Crystals of space group Fmm2: minimum optical phonon frequency, Young's modulus and Debye temperature

For 13 crystals of space group Fmm2 we have calculated the minimum optical phonon frequency, Young's modulus and Debye temperature with PET-OMat-S, using UPET, and the results are collected in the following table. The mean atomic mass needs no calculation of this kind, since the formula determines it.

| crystal | min. optical phonon at Γ (cm⁻¹) | Young's modulus (GPa) | elastic Debye temperature (K) | mean atomic mass (u) |
|---|---|---|---|---|
| TiTa3Si2 | 106.26 | 266 | 402.22 | 108 |
| Fe3CoB2 | 136.11 | 316 | 641.50 | 41 |
| Cs2Ag2IBr5 | 10.89 | 11 | 94.20 | 101 |
| Al3InCu2 | 94.93 | 59 | 261.72 | 54 |
| Ni3W4 | 44.05 | 212 | 312.63 | 130 |
| TaW3Mo | 73.88 | 293 | 338.39 | 166 |
| ZrTa3Si2 | 98.90 | 266 | 394.84 | 115 |
| HfTa3Si2 | 104.51 | 266 | 370.18 | 130 |
| FeNi3B2 | 99.40 | 258 | 564.86 | 42 |
| Ni3IrRu4 | 102.91 | 292 | 425.32 | 97 |
| TiTaAl9W | 88.59 | 216 | 515.30 | 55 |
| In8AsN7 | 66.59 | 122 | 344.18 | 68 |
| Mo10Si3Ge3 | 104.16 | 272 | 467.21 | 79 |

Of all the crystals in the table, Fe3CoB2 has the highest Debye temperature, 641.50 K, and Cs2Ag2IBr5 the lowest, 94.20 K. A higher Debye temperature mostly goes together with a higher minimum optical phonon frequency in this table, although some crystals depart from this. The tendency does not hold for TiTaAl9W and HfTa3Si2. Here the crystal with the higher Debye temperature, TiTaAl9W (515.30 K against 370.18 K), has the lower minimum optical phonon frequency: 88.59 cm⁻¹ against 104.51 cm⁻¹. FeNi3B2 and TiTa3Si2 also do not follow the tendency. With 564.86 K, the Debye temperature of FeNi3B2 is higher than the 402.22 K of TiTa3Si2, while the minimum optical phonon frequency of FeNi3B2, 99.40 cm⁻¹, is lower than that of TiTa3Si2, 106.26 cm⁻¹. Along the series TiTa3Si2 402.22 K, ZrTa3Si2 394.84 K, HfTa3Si2 370.18 K, in which a single element moves down its group, the Debye temperature goes down with every step.